Comparison of point defects in crystals that contain aluminium by distance to the site's neighbours and change in volume per atom

We calculate distance to the site's neighbours and change in volume per atom for 8 point defects in crystals that contain aluminium with r2SCAN, using VASP 6.6.1, and list them below.

| crystal | crystal structure | defect | mean distance to neighbours (Å) | change in volume (%) |
|---|---|---|---|---|
| V2AlC | P6_3/mmc | P-doped, cell of 32 atoms | 2.174 | 3.187 |
| Al3AsP2 | P3m1 | Ge-doped, cell of 24 atoms | 2.454 | 0.332 |
| AlIn2SbAs2 | Imm2 | 10% Te | 2.857 | 2.655 |
| AlAs | zinc blende | P-doped, cell of 32 atoms | 2.391 | -0.696 |
| CaAl2 | cubic Laves | Zn-doped, cell of 24 atoms | 2.799 | -0.510 |
| LaAlO3 | R-3c | Cd-doped, cell of 40 atoms | 2.691 | -0.571 |
| AlFe3 | Cu3Au type | 16.7% Pd | 2.619 | 4.848 |
| AlRu | CsCl type | 12.5% Nb | 2.636 | 2.520 |

In this set, changes in volume per atom do not follow distances to the site's neighbours in any clear way. The distance to the site's neighbours ranges from 2.174 Å for P-doped V2AlC to 2.857 Å for AlIn2SbAs2 with 10% Te.